### Point defects in crystals that contain chromium, with calculated density of states near the Fermi level, outward shift of the neighbours and maximum atomic spin moment

Calculated data: density of states near the Fermi level, outward shift of the neighbours and maximum atomic spin moment of 7 point defects in crystals that contain chromium. Method: rev-vdW-DF2. Program: VASP.

| crystal | crystal structure | defect | DOS within 0.4 eV of the Fermi level (states/eV per atom) | mean outward shift of neighbours (Å) | max. spin moment of an atom (μB) |
|---|---|---|---|---|---|
| CrPtSe4 | P-3m1 | Se-on-Cr antisite, cell of 24 atoms | 0.3 | 0.108 | 2.63 |
| CrMoTe4 | P-6m2 | Cr vacancy, cell of 23 atoms | 0.4 | 0.019 | 2.06 |
| CrWTe4 | P-6m2 | W-on-Te antisite (next to 3 Cr), cell of 24 atoms | 0.4 | 0.072 | 2.21 |
| TaCrS4 | P-6m2 | Cr-on-Ta antisite, cell of 24 atoms | 0.4 | -0.093 | 0.94 |
| CrTeSe | P3m1 | Se-on-Te antisite, cell of 27 atoms | 0.5 | -0.086 | 2.59 |
| CrTe2 | P-3m1 | Cr vacancy, cell of 26 atoms | 0.6 | -0.046 | 2.68 |
| VCrTe2Se2 | P-6m2 | Te-on-Cr antisite, cell of 24 atoms | 0.7 | 0.214 | 1.20 |

Outward shift of the neighbours ranges from -0.093 Å for the Cr-on-Ta antisite in TaCrS4 to 0.214 Å for the Te-on-Cr antisite in VCrTe2Se2. In this table, outward shift of the neighbours and maximum atomic spin moment show no clear relation.